# Arsenic-doped crystals that contain germanium: distance to the site's neighbours and change in volume per atom

The table lists the distance to the site's neighbours and change in volume per atom of 18 arsenic-doped crystals that contain germanium, calculated with PET-MAD-S 1.6 in UPET.

```
crystal	crystal structure	defect	mean distance to neighbours (Å)	change in volume (%)
Ta2NbGe6	C222	As-doped, cell of 36 atoms	2.798	0.13
SiGe6Sn5	P31m	As-doped, cell of 36 atoms	2.671	0.37
Ge7Pb	Pmm2	As-doped, cell of 32 atoms	2.638	0.56
Ge3Sn	R3m	As-doped, cell of 28 atoms	2.623	0.47
SiGe3Sn2	P3m1	As-doped, cell of 24 atoms	2.613	0.34
SrPd2Ge2	I4/mmm	As-doped, cell of 25 atoms	2.591	-0.03
Ge7Sn	Cm	As-doped, cell of 32 atoms	2.548	0.69
YPt2Ge2	Cmme	As-doped, cell of 30 atoms	2.530	0.39
Si2Ge7Sn	R3m	As-doped, cell of 30 atoms	2.522	0.66
Ge	P6_3/mmc	As-doped, cell of 32 atoms	2.521	0.64
Si3Ge2	C2/m	As-doped, cell of 30 atoms	2.476	0.61
BaIrGe	P4/nmm	As-doped, cell of 48 atoms	2.463	-0.26
Si4Ge5Sn	Imm2	As-doped, cell of 30 atoms	2.461	0.16
SiGe	R3m	As-doped, cell of 40 atoms	2.446	0.03
Si7Ge	Pm	As-doped, cell of 32 atoms	2.445	0.24
Si5Ge3	R3m	As-doped, cell of 32 atoms	2.442	-0.02
Ge3C2S2	P3	As-doped, cell of 28 atoms	2.410	-1.01
Si3Ge2C	Cm	As-doped, cell of 36 atoms	2.409	4.02
```

The calculated distance to the site's neighbours was largest for As-doped Ta2NbGe6 (2.798 Å) and smallest for As-doped Si3Ge2C (2.409 Å). The distance to the site's neighbours showed no clear dependence on change in volume per atom across the table.